Point defects in crystals that contain germanium: defect formation energy and maximum shift of a host atom

The table lists the defect formation energy and maximum shift of a host atom of 6 point defects in crystals that contain germanium, calculated with revPBE+D3(BJ) in CP2K 2026.2.

| crystal | crystal structure | defect | defect formation energy (eV) | max. shift of a host atom (Å) |
|---|---|---|---|---|
| SiGeO4 | P-42_1m | Si-on-Ge antisite, cell of 24 atoms | -3.027 | 0.089 |
| GeSn3O8 | P2/m | Li interstitial, cell of 25 atoms | -1.614 | 0.278 |
| ZnGeAsP | R3m | Zn vacancy, cell of 27 atoms | 2.385 | 0.325 |
| GePb3C2 | P3m1 | Ge vacancy, cell of 23 atoms | -1.260 | 0.694 |
| Ge3Sn3N8 | Imm2 | Ge vacancy (6-fold site), cell of 27 atoms | 6.177 | 0.841 |
| La3AgGeS7 | P6_3 | La vacancy, cell of 23 atoms | 8.912 | 1.334 |

Of all crystals listed, the La vacancy in La3AgGeS7 has the largest maximum shift of a host atom (1.334 Å), while the Si-on-Ge antisite in SiGeO4 has the smallest maximum shift of a host atom (0.089 Å). The maximum shift of a host atom mostly increases with the defect formation energy, so a higher defect formation energy usually means a larger maximum shift of a host atom. The Zn vacancy in ZnGeAsP and the Ge vacancy in GePb3C2 run against this tendency. The Zn vacancy in ZnGeAsP has the higher defect formation energy of the two (2.385 eV against -1.260 eV), yet its maximum shift of a host atom is smaller (0.325 Å against 0.694 Å).

Each defect is neutral. The reported energies correspond to exchange of atoms with the pure elements.